# Crystals of space group P4/nmm, calculated density, minimum optical phonon frequency and lattice parameter a

The following density, minimum optical phonon frequency and lattice parameter a values were obtained from CP2K calculations with PBE. The set comprised 13 crystals of space group P4/nmm.

```
crystal   density (g/cm³)  min. optical phonon at Γ (cm⁻¹)   a (Å)
PtSi               12.504                               94  3.4483
CdPtPb             11.599                               55  4.7375
WSiAs              10.137                              112  3.4879
LaPdBiSb            8.725                               35  4.6507
HfSiSe              8.692                               91  3.6236
LaAgBiSb            8.479                               42  4.5599
HfSiS               7.942                               95  3.5333
PdSi                7.649                              125  3.4055
LaRuSi              6.793                               97  4.2598
NbSiAs              6.617                              103  3.5151
LuClO               6.470                               24  3.7299
YClO                4.518                              103  3.9109
BaAl2               3.553                               77  4.6712
```

Crystals with a larger lattice parameter a generally had a lower minimum optical phonon frequency. Against the tendency, BaAl2 shows a larger lattice parameter a than LuClO (4.6712 Å vs. 3.7299 Å), while its minimum optical phonon frequency is higher (77 cm⁻¹ vs. 24 cm⁻¹).

Comparing YClO with PtSi gave one more exception. For YClO, the lattice parameter a was larger (3.9109 Å as opposed to 3.4483 Å), whereas the minimum optical phonon frequency was higher (103 cm⁻¹ as opposed to 94 cm⁻¹). The minimum optical phonon frequency was highest for PdSi (125 cm⁻¹) and lowest for LuClO (24 cm⁻¹). Averaged over the 7 crystals that contain silicon, the minimum optical phonon frequency was 102 cm⁻¹. For the rest it was 56 cm⁻¹. Measured volumes were usually a little smaller than those from PBE, so the PBE densities were likely slightly underestimated.